For 10 crystals that contain oxygen, the table gives the band gap, effective electron mass and density as calculated with PBEsol in Quantum ESPRESSO.

\begin{tabular}{lrrr}
\hline
crystal & band gap (eV) & electron mass (mₑ) & density (g/cm³) \\
\hline
Cs2ZnCdO3 (Pc) & 0.9 & 0.2 & 6.33 \\
MgHfTiPbO6 (F-43m) & 1.8 & 0.5 & 7.38 \\
BaMgAg2P2O8 (P-3m1) & 2.1 & 0.4 & 5.42 \\
LiLaTa2O7 (I-4m2) & 2.3 & 0.5 & 6.98 \\
Ba3SrO8 (Immm) & 2.3 & 0.6 & 5.54 \\
Mg2ZnO3 (Immm) & 2.8 & 0.3 & 4.73 \\
SrCaHf2O6 (P4/mmm) & 3.7 & 0.5 & 7.05 \\
ScAlO3 (C2/m) & 4.2 & 1.3 & 3.56 \\
MgO (rock salt) & 4.6 & 0.3 & 3.57 \\
CaH12Cl2O6 (P321) & 5.1 & 0.5 & 1.79 \\
\hline
\end{tabular}

Most crystals that have a higher density show a smaller band gap. Compare SrCaHf2O6 with BaMgAg2P2O8: SrCaHf2O6 has the higher density, 7.05 g/cm³ against 5.42 g/cm³, while its band gap of 3.7 eV is larger than the 2.1 eV of BaMgAg2P2O8. Of all crystals in the table, CaH12Cl2O6 has the largest band gap (5.1 eV) and Cs2ZnCdO3 the smallest (0.9 eV). In most cases, the band gaps from PBEsol come out smaller than measured.